**Band gap, effective hole mass and formation energy of crystals that contain tin**

The calculations cover 13 crystals that contain tin. They were run with r2SCAN+rVV10 in the unnamed plane-wave code. The table collects the resulting band gap, effective hole mass and formation energy.

| crystal | band gap (eV) | hole mass (mₑ) | formation energy (eV/atom) |
|---|---|---|---|
| Zr2SiSnO8 (Cmm2) | 3.33 | 2.0 | −2.9805 |
| TiTl4SnF12 (P-3m1) | 3.99 | 1.7 | −2.7578 |
| Zr2SnPbO6 (Pmm2) | 1.84 | 0.6 | −2.7126 |
| HfSiSn2O8 (Cmmm) | 3.03 | 1.8 | −2.5724 |
| SnSiO3 (P2/c) | 2.70 | 1.1 | −2.3362 |
| CaZnSn2O4 (P4mm) | 1.67 | 0.9 | −1.7779 |
| MgGe3Sn2O6 (Pmm2) | 0.96 | 0.8 | −1.4327 |
| ZnSnO2 (P2_1/m) | 1.18 | 1.3 | −1.3825 |
| ZnSn3O4 (P4mm) | 1.16 | 0.8 | −1.3521 |
| PtSnS4 (C2/m) | 1.02 | 0.5 | −0.5698 |
| PtSn2Se3S3 (Cm) | 1.17 | 0.7 | −0.5069 |
| ZnSnSe2 (P-6m2) | 0.52 | 0.4 | −0.4379 |
| GeSnS2 (P4mm) | 0.34 | 0.3 | −0.2667 |

A larger band gap usually means a larger effective hole mass in this table. The link is a tendency, not an exact one. One exception is Zr2SnPbO6 against MgGe3Sn2O6. Zr2SnPbO6 has the larger band gap (1.84 eV against 0.96 eV). Yet its effective hole mass is smaller: 0.6 mₑ against 0.8 mₑ.